Results for point defects in crystals that contain magnesium: maximum gap near the Fermi level and maximum shift of a host atom

The table below lists the maximum gap near the Fermi level and maximum shift of a host atom of 6 point defects in crystals that contain magnesium, as calculated with r2SCAN in GPAW 26.7.0.

\begin{tabular}{lrrrr}
\hline
crystal & crystal structure & defect & max. gap near the Fermi level (eV) & max. shift of a host atom (Å) \\
\hline
KMgF3 & cubic perovskite & K vacancy, cell of 39 atoms & 8.3 & 0.09 \\
Mg2BeSeS2 & P3m1 & Mg-on-Be antisite, cell of 24 atoms & 3.1 & 0.24 \\
MgSe & rock salt & Mg vacancy, cell of 31 atoms & 2.4 & 0.06 \\
LiMgAs & half-Heusler & Mg-on-Li antisite, cell of 24 atoms & 1.7 & 0.06 \\
MgZn4O5 & Cm & H interstitial, cell of 31 atoms & 1.5 & 0.36 \\
Mg2Ge & antifluorite & Mg vacancy, cell of 23 atoms & 0.5 & 0.13 \\
\hline
\end{tabular}

Within this set of crystals, the maximum shift of a host atom does not depend on the maximum gap near the Fermi level in any evident manner. Among all entries, the K vacancy in KMgF3 shows the largest maximum gap near the Fermi level and the Mg vacancy in Mg2Ge the smallest maximum gap near the Fermi level, with values of 8.3 eV and 0.5 eV respectively.